Table of density, volume per atom and band gap for crystals that contain potassium

Calculated with optB86b-vdW in VASP 6.6.1, the density, volume per atom and band gap of 8 crystals that contain potassium are collected in the table below. Mean atomic masses in the table follow from the formulas and are not results of the calculations.

| crystal | density (g/cm³) | mean atomic mass (u) | volume per atom (Å³) | band gap (eV) |
|---|---|---|---|---|
| KBr (CsCl type) | 3.216 | 59.50 | 30.7 | 4.1 |
| K2Hg7 (P-3m1) | 9.339 | 164.70 | 29.3 | 0.0 |
| K2PdSe2 (Immm) | 4.255 | 68.51 | 26.7 | 0.8 |
| KMnCu3S4 (P-43m) | 3.646 | 45.88 | 20.9 | 0.0 |
| KF (rock salt) | 2.554 | 29.05 | 18.9 | 6.2 |
| K2SiF6 (Fm-3m) | 2.835 | 24.47 | 14.3 | 7.6 |
| KNbO3 (R3m) | 4.497 | 36.00 | 13.3 | 2.0 |
| KCoF3 (P4/mmm) | 3.883 | 31.01 | 13.3 | 0.0 |

The 3 crystals that contain fluorine have a mean band gap of 4.6 eV, the others one of 1.4 eV. Where the density is higher, the band gap tends to be smaller. KNbO3 and KMnCu3S4 go against this tendency. The density of KNbO3 is higher (4.497 g/cm³ against 3.646 g/cm³), but its band gap is larger (2.0 eV against 0.0 eV).